**Data on ionisation energy and mean nearest-neighbour distance for films with (001) faces**

Values of ionisation energy and mean nearest-neighbour distance are given for 12 films with (001) faces. All were calculated with PBE in the unnamed code.

```
crystal	crystal structure	film	ionisation energy (eV)	mean nearest-neighbour distance (Å)
PbSe(001)	rock salt	9.4 Å	4.53	3.0111
In2MoO6(001)	P4_2/mnm	19.3 Å	4.67	1.9777
HfO2(001)	P2_1/c	13.2 Å	7.04	2.0294
YTaO4(001)	P2_1	10.8 Å	3.55	2.0286
SiO2(001)	P4_2/mnm	6.7 Å	6.89	1.7178
AgP2(001)	P2_1/c	7.2 Å	5.00	2.2688
PbS(001)	rock salt	12.1 Å	4.51	2.7451
FeSiO3(001)	C2/c	7.5 Å	4.77	1.6976
MgO(001)	rock salt	4.3 Å	5.27	2.1254
RbF(001)	rock salt	11.5 Å	5.68	2.8210
Sc3In2N5(001)	–	11 Å, In at the surface	3.96	2.2482
ScN(001)	–	11 Å, Sc at the surface	3.55	2.2044
```

HfO2(001) and YTaO4(001) have nearly the same mean nearest-neighbour distance (2.0294 Å and 2.0286 Å), but their ionisation energy differs clearly: 7.04 eV and 3.55 eV. Sorting the entries by mean nearest-neighbour distance does not bring the ionisation energy into any clear order.